We calculated the substitution energy and gap between filled and empty levels of 12 point defects in crystals that contain oxygen with PBEsol in VASP 6.6.1. The table gives the values.

| crystal | crystal structure | defect | substitution energy (eV) | gap between filled and empty levels (eV) |
|---|---|---|---|---|
| ScZnInO4 | R3m | B-doped, cell of 28 atoms | −0.30 | 0.000 |
| Zn2Al3GaO8 | R-3m | Cu-doped, cell of 28 atoms | 2.67 | 0.000 |
| Li7TaO6 | R3 | Zn-doped, cell of 28 atoms | 3.85 | 0.217 |
| AlCuSi2O6 | C2/c | Ge-doped, cell of 40 atoms | 5.62 | 0.539 |
| WMoO6 | Cmcm | Ta-doped, cell of 32 atoms | −0.55 | 0.000 |
| CaMgSi2O6 | C2/c | Cu-doped, cell of 40 atoms | 5.64 | 0.129 |
| Mg5ZnO6 | Cmmm | Sb-doped, cell of 24 atoms | 7.58 | 0.000 |
| ScInSi2O7 | C2 | Pb-doped, cell of 44 atoms | 2.21 | 0.146 |
| ZrO2 | rutile | Ge-doped, cell of 24 atoms | 5.86 | 2.744 |
| SiGeO4 | I-4 | Ga-doped, cell of 30 atoms | 2.29 | 0.000 |
| TiZn2O4 | P4_322 | Zr-doped, cell of 28 atoms | −0.52 | 2.415 |
| SiO2 | P3_221 | Ge-doped, cell of 27 atoms | 3.67 | 5.192 |

The values did not reveal any clear link between the substitution energy and the gap between filled and empty levels. The defect energies were for neutral defects, with atoms added or removed by exchange with the pure elements.